Using VASP 6.6.1 with PBEsol, we obtained the mean nearest-neighbour distance and electronic permittivity of 10 crystals that contain oxygen, listed below. The mean atomic mass is set by the formula, not by the calculations.

| crystal | structure | mean atomic mass (u) | mean nearest-neighbour distance (Å) | electronic relative permittivity |
|---|---|---|---|---|
| CaMgSi2O6 | R-3 | 21.65 | 1.86 | 2.93 |
| BaNa2MgP2O8 | P-3m1 | 28.40 | 1.78 | 2.84 |
| SiGeN2O | Cm | 28.95 | 1.71 | 3.74 |
| Mg4ZrSnO8 | F-43m | 31.08 | 2.01 | 3.76 |
| YVO4 | I4_1/amd | 33.97 | 1.81 | 4.32 |
| ZrHfTi2O8 | P422 | 41.12 | 1.92 | 6.19 |
| CdSeO4 | Pmn2_1 | 42.56 | 1.76 | 3.67 |
| Ba2ZrTiO6 | Pmm2 | 50.97 | 2.14 | 5.39 |
| Lu2ScAlO6 | C2/m | 51.79 | 1.97 | 4.54 |
| CsLiTa2O6 | P4/mmm | 59.77 | 2.17 | 5.91 |

ZrHfTi2O8 shows the highest electronic permittivity in the table, at 6.19, while BaNa2MgP2O8 shows the lowest, at 2.84. The mean atomic mass and the electronic permittivity broadly rise together: where the mean atomic mass is higher, the electronic permittivity is mostly higher. For Lu2ScAlO6 and ZrHfTi2O8 the pattern is reversed: Lu2ScAlO6 leads in mean atomic mass (51.79 u against 41.12 u), yet its electronic permittivity is lower (4.54 against 6.19). The mean electronic permittivity comes to 3.18 across the 3 crystals that contain magnesium, and to 4.82 across the others.